## A table of effective hole mass and effective electron mass for sheets that contain tellurium

Here are the effective hole mass and effective electron mass I calculated for 10 sheets that contain tellurium, using r2SCAN as implemented in GPAW 26.7.0.

| crystal | hole mass (mₑ) | electron mass (mₑ) |
|---|---|---|
| Ga2InTeSe2 | 0.26 | 0.18 |
| Ga8Te3Se5 | 2.25 | 0.20 |
| CdSnTe2 | 0.78 | 0.31 |
| W2MoTe2Se2S2 | 0.48 | 0.40 |
| Al4Te2SeS | 0.23 | 0.45 |
| Al8Te4Se3S | 0.24 | 0.46 |
| Al8Te4SeS3 | 0.22 | 0.46 |
| MoTeS | 3.84 | 0.62 |
| Mo4Te3Se4S | 0.65 | 0.62 |
| PtTeSe | 0.81 | 0.91 |

MoTeS comes out with the largest effective hole mass in the table (3.84 mₑ), and Al8Te4SeS3 with the smallest effective hole mass (0.22 mₑ). The effective hole mass and the effective electron mass do not seem to be connected in any obvious way here.